# Results for films that contain selenium: ionisation energy and minimum direct gap

This table collects the ionisation energy and minimum direct gap of 6 films that contain selenium. The values come from rev-vdW-DF2 calculations carried out in CP2K 2026.2.

| crystal | crystal structure | film | ionisation energy (eV) | minimum direct gap (eV) |
|---|---|---|---|---|
| Ru2Te3Se(010) | – | 13 Å, Se at the surface | 5.1 | 0.4 |
| SnSe(001) | – | 12 Å, Se at the surface | 4.3 | 0.6 |
| PdTeSe(11-20) | P3m1 | 3.9 Å | 4.6 | 0.7 |
| Sn2SeS(001) | – | 12 Å, S at the surface | 4.3 | 0.8 |
| GeSnTeSe(11-20) | R3m | 8.5 Å | 4.8 | 0.9 |
| Pb2SeS(11-20) | R-3m | 8.6 Å | 4.7 | 1.3 |

The minimum direct gap and the ionisation energy show no evident connection here.